### Calculated formation energy, minimum direct gap and mean nearest-neighbour distance for crystals of space group P-4m2

This table holds calculated formation energy, minimum direct gap and mean nearest-neighbour distance for 9 crystals of space group P-4m2. The method is PBE+D4, and the program is CP2K.

\begin{tabular}{lrrr}
\hline
crystal & formation energy (eV/atom) & minimum direct gap (eV) & mean nearest-neighbour distance (Å) \\
\hline
Al4BiSb3 & -0.0337 & 1.1 & 2.685 \\
B2SbAs & 0.2402 & 0.9 & 2.143 \\
ZnHgS2 & -0.5730 & 0.5 & 2.402 \\
Al2SbP & -0.2756 & 0.6 & 2.467 \\
MgHgS2 & -0.8603 & 1.1 & 2.488 \\
Ga2SbP & -0.1896 & 0.2 & 2.465 \\
Al2AsP & -0.5104 & 1.5 & 2.394 \\
CdHgS2 & -0.4843 & 0.3 & 2.550 \\
Al2SbAs & -0.2371 & 0.8 & 2.533 \\
\hline
\end{tabular}

No clear link between the mean nearest-neighbour distance and the minimum direct gap shows up in these rows. The mean nearest-neighbour distance ranges from 2.143 Å for B2SbAs up to 2.685 Å for Al4BiSb3. ZnHgS2 (mean nearest-neighbour distance 2.402 Å) and Al2AsP (mean nearest-neighbour distance 2.394 Å) are nearly level in mean nearest-neighbour distance. In minimum direct gap they differ clearly, 0.5 eV against 1.5 eV.